# Calculated degree of spin polarisation near the Fermi level and formation energy of crystals of space group Fm-3m

For this report I calculated the degree of spin polarisation near the Fermi level and formation energy of 14 crystals of space group Fm-3m with PBEsol, using GPAW 26.7.0, and the results are collected in the table. Unlike the other columns, the mean atomic mass comes from the formula and not from the calculations.

```
crystal    mean atomic mass (u)  degree of spin polarisation (%)  formation energy (eV/atom)
Li7Mo                      18.1                               13                       0.412
Rb2KVF6                    37.5                              100                      -2.852
Cs2TiInH6                  43.5                              100                      -0.025
Cs2MnTlH6                  53.1                               31                      -0.034
Cs2MnAgF6                  54.3                              100                      -2.301
La2TiVS6                   56.9                               22                      -1.559
La2TiMnS6                  57.3                               19                      -1.463
Rb2HgMoF6                  58.1                              100                      -2.265
AlFeBi2O6                  59.7                               96                      -1.560
Cs2MnTlF6                  63.9                              100                      -2.448
Ba2SrIrO6                  65.0                               28                      -2.117
FeNi6Pt                    75.4                               68                      -0.058
FeRu7                      95.4                               17                       0.131
FeIr7                     175.2                               26                      -0.008
```

The formation energy is almost equal for La2TiVS6 (-1.559 eV/atom) and AlFeBi2O6 (-1.560 eV/atom). Their degree of spin polarisation near the Fermi level, however, differs clearly: 22 % for La2TiVS6 and 96 % for AlFeBi2O6. The formation energy and the degree of spin polarisation near the Fermi level mostly move in opposite directions: when the formation energy is higher, the degree of spin polarisation near the Fermi level is usually lower. I noticed at least one case that does not fit. With -0.025 eV/atom, the formation energy of Cs2TiInH6 is higher than the -2.117 eV/atom of Ba2SrIrO6, but the degree of spin polarisation near the Fermi level of Cs2TiInH6 is higher, at 100 % against 28 %. The 4 crystals that contain fluorine have a mean degree of spin polarisation near the Fermi level of 100 %, while the others have a mean of 42 %.